Crystals of four elements compared by net spin moment per atom and volume per atom

The table below lists the net spin moment per atom and volume per atom of 10 crystals of four elements, calculated with PBE+U in VASP 6.6.1. Unlike the other columns, the mean atomic mass is not calculated but simply read off from the formula.

```
crystal,structure,net moment per atom (μB),volume per atom (Å³),mean atomic mass (u)
Ba2VIrO6,Fm-3m,0.00,12.9,61.38
KCoGe2O6,C2/c,0.00,13.0,33.93
BaV2Cd2O8,R-3,0.00,14.7,45.54
KNaFeF5,C2/m,0.00,14.8,26.62
Ca2VOsO6,P2_1/c,0.10,11.7,41.73
V3MnHgO10,C2/m,0.20,14.0,37.89
BaVCuF6,P-31c,0.22,16.8,40.65
Li3Co4SnO8,C2/m,0.31,9.8,31.45
Nb2MnPb3O9,Cm,0.33,14.8,67.09
SrEuAl2O5,P4/mmm,0.78,12.2,41.50
```

In this table, the volume per atom and the net spin moment per atom show no clear relation to each other. Compare BaV2Cd2O8 with Nb2MnPb3O9: their volume per atom is almost the same, 14.7 Å³ against 14.8 Å³, while their net spin moment per atom stands well apart, 0.00 μB against 0.33 μB.